## Defect formation energy and density of states near the Fermi level across a set of point defects in crystals that contain niobium

For 8 point defects in crystals that contain niobium, the table gives the defect formation energy and density of states near the Fermi level obtained from PBEsol calculations in VASP 6.6.1.

```
crystal     crystal structure                                                    defect  defect formation energy (eV)  DOS within 0.4 eV of the Fermi level (states/eV per atom)
TaNb4N5                 P-6m2                       Nb-on-Ta antisite, cell of 40 atoms                         −0.04                                                       0.12
TaNb2CN2                 P3m1         Ta-on-Nb antisite (next to 6 N), cell of 24 atoms                          0.03                                                       0.38
TiNbC2                 P4/mmm                          O interstitial, cell of 33 atoms                          1.63                                                       0.31
TiNbSi4                  Amm2                              Nb vacancy, cell of 29 atoms                          1.85                                                       0.31
Ta3Nb3C2N4                 Cm        Ta vacancy (next to 1 C and 5 N), cell of 35 atoms                          2.52                                                       0.33
Nb2AlC               P6_3/mmc                         Nb interstitial, cell of 33 atoms                          3.26                                                       0.40
ZrNbN2                   Pmma       N vacancy (next to 2 Nb and 4 Zr), cell of 31 atoms                          3.27                                                       0.41
Ti2NbWO8                 Cmmm  O vacancy (next to 1 Nb, 1 Ti and 1 W), cell of 23 atoms                          5.43                                                       0.41
```

Crystals with a higher defect formation energy mostly have a higher density of states near the Fermi level as well. With a defect formation energy of 1.85 eV, the Nb vacancy in TiNbSi4 exceeds the Ta-on-Nb antisite in TaNb2CN2 (0.03 eV) in this respect, yet the density of states near the Fermi level of the Nb vacancy in TiNbSi4, 0.31 states/eV per atom, is lower than that of the Ta-on-Nb antisite in TaNb2CN2, 0.38 states/eV per atom.

The defects are neutral, and their energies are for atoms exchanged with the pure elements.